**Crystals that contain oxygen: elastic constant C12, elastic constant C11, elastic constant C44 and mean nearest-neighbour distance**

This table collects elastic constant C12, elastic constant C11, elastic constant C44 and mean nearest-neighbour distance for 8 crystals that contain oxygen, each calculated with SevenNet-0 in SevenNet.

| crystal | structure | C12 (GPa) | C11 (GPa) | C44 (GPa) | mean nearest-neighbour distance (Å) |
|---|---|---|---|---|---|
| Ga2Cd3O6 | R3m | 111 | 125.1 | 19.0 | 2.097 |
| PrYO2F2 | R3m | 89 | 193.8 | 62.4 | 2.368 |
| Na2CrCoO4 | P-3m1 | 67 | 151.9 | 24.9 | 2.131 |
| La2LuScO6 | P3m1 | 161 | 151.3 | 41.6 | 2.238 |
| La2TiBiO6 | R3 | 106 | 150.5 | 28.0 | 2.131 |
| LaNbSn2O6 | R-3 | 99 | 93.7 | 38.3 | 2.145 |
| Ti2RuBiO6 | R3 | 110 | 167.8 | 36.1 | 2.032 |
| KLaHf2O6 | P4/mmm | 79 | 306.8 | 72.2 | 2.221 |

The largest mean nearest-neighbour distance in the table belongs to PrYO2F2, at 2.368 Å, and the smallest to Ti2RuBiO6, at 2.032 Å. Crystals with a larger mean nearest-neighbour distance mostly have a higher elastic constant C44 as well. Compare Na2CrCoO4 with Ti2RuBiO6. Na2CrCoO4 has the larger mean nearest-neighbour distance, 2.131 Å against 2.032 Å, and still its elastic constant C44 of 24.9 GPa is lower than the 36.1 GPa of Ti2RuBiO6.